**Maximum atomic spin moment and gap between filled and empty levels for a set of point defects in crystals that contain nitrogen**

The table lists the maximum atomic spin moment and gap between filled and empty levels of 9 point defects in crystals that contain nitrogen. All values were calculated with HSE06 in VASP 6.6.1. Before these calculations, all structures had been relaxed with PBEsol.

```
crystal    crystal structure                                             defect  max. spin moment of an atom (μB)  gap between filled and empty levels (eV)
Si3N4                  Fd-3m                                            3.12% C                             0.289                                     0.000
Si5GeN8                   Pm                         In-doped, cell of 28 atoms                             0.288                                     0.000
Si3Ge3N8                  R3                         Al-doped, cell of 28 atoms                             0.158                                     0.000
Al3In5N8                  Cm         In vacancy (site 3 of 5), cell of 31 atoms                             0.581                                     0.356
Al3InN4                 P3m1         Al vacancy (site 2 of 3), cell of 31 atoms                             0.562                                     0.518
Al3InAs3N                 Cm  In-on-As antisite (site 1 of 2), cell of 32 atoms                             0.000                                     0.550
AlN                 wurtzite                         Sn-doped, cell of 48 atoms                             0.185                                     0.614
BeSiN2                 I-42d                          C-doped, cell of 32 atoms                             0.354                                     1.197
Si2GeN4                   Cc                       Ge vacancy, cell of 27 atoms                             0.555                                     1.295
```

The maximum atomic spin moment does not follow the gap between filled and empty levels in any clear way in these data.